## Crystals that contain mercury: maximum zone-centre phonon frequency without LO shift, shear modulus and elastic constant C44

Below are the maximum zone-centre phonon frequency without LO shift, shear modulus and elastic constant C44 of 10 crystals that contain mercury. All values come from PET-OMat-S calculations run in UPET 0.3.1.

| crystal | structure | max. phonon at Γ, no LO shift (cm⁻¹) | shear modulus (GPa) | C44 (GPa) |
|---|---|---|---|---|
| Mg2Cd2HgTe5 | P3m1 | 257 | 13 | 11 |
| Cd3HgTe3S | P3m1 | 249 | 14 | 12 |
| Hg5TeSe4 | I-4m2 | 149 | 14 | 21 |
| ZnCd2Hg3Te6 | P3m1 | 168 | 15 | 13 |
| Cd3Hg2SeS4 | R3m | 276 | 16 | 14 |
| Hg8SeS7 | P3m1 | 265 | 17 | 14 |
| Hg5SeS4 | I-4m2 | 247 | 17 | 25 |
| HgTe | zinc blende | 102 | 18 | 24 |
| Al4GaHgSe8 | F-43m | 332 | 22 | 32 |
| Zn2HgSeS2 | P3m1 | 306 | 24 | 22 |

Looking at the shear modulus, Zn2HgSeS2 comes out on top with 24 GPa, and Mg2Cd2HgTe5 comes last with 13 GPa. There is a tendency for a higher shear modulus to come with a higher elastic constant C44, with some exceptions. One exception is Zn2HgSeS2 compared with Hg5SeS4: Zn2HgSeS2 has the higher shear modulus of the two (24 GPa against 17 GPa), yet its elastic constant C44 is lower (22 GPa against 25 GPa). Among the 5 crystals that contain tellurium, the mean shear modulus comes to 15 GPa. The other crystals reach a mean of 19 GPa.

Keep in mind that these calculations say nothing about whether each crystal can actually be made. Some are known only on paper.